Below are the calculated maximum atomic spin moment and density of states near the Fermi level of 15 point defects in crystals that contain iron. All values were obtained with PBEsol in the unnamed plane-wave code.

| crystal | crystal structure | defect | max. spin moment of an atom (μB) | DOS within 0.4 eV of the Fermi level (states/eV per atom) |
|---|---|---|---|---|
| Sr2FeO3 | Immm | Kr interstitial, cell of 31 atoms | 3.0 | 0.409 |
| MnAl2FeRh4 | P4/mmm | Mn-on-Al antisite (site 2 of 2), cell of 32 atoms | 3.6 | 0.527 |
| Fe2MoB4 | Immm | Re-doped, cell of 35 atoms | 0.6 | 0.528 |
| RbFe2Bi2 | I4/mmm | 25% Sb | 2.2 | 0.533 |
| MnFeP2 | Pmn2_1 | Mn vacancy, cell of 31 atoms | 0.8 | 0.666 |
| FeGe | P2_13 | Ge-on-Fe antisite, cell of 32 atoms | 1.1 | 0.753 |
| MnFeNi6 | Fm-3m | Pd-doped, cell of 32 atoms | 3.1 | 0.856 |
| HfFe2 | cubic Laves | Zr-doped, cell of 24 atoms | 1.8 | 0.888 |
| Fe2B | I4/mcm | 6.25% Mn | 1.7 | 0.903 |
| MnFeNi2 | Pmmm | Cu-doped, cell of 32 atoms | 2.8 | 0.982 |
| Fe3Ag | Cu3Au type | Fe vacancy, cell of 31 atoms | 2.7 | 0.986 |
| Fe2Ni | Immm | Zn-doped, cell of 27 atoms | 2.6 | 1.009 |
| ZrFe4P2 | P4_2/mnm | As-doped, cell of 28 atoms | 1.1 | 1.030 |
| FeCo4Ni4 | I4/mmm | Pd-doped, cell of 27 atoms | 2.6 | 1.093 |
| Mn2Fe2Co | I4mm | Co vacancy, cell of 24 atoms | 2.5 | 1.201 |

The density of states near the Fermi level varies without clear dependence on the maximum atomic spin moment in this table. Crystals that contain nickel, 4 in number, average a maximum atomic spin moment of 2.8 μB. The rest average 1.9 μB.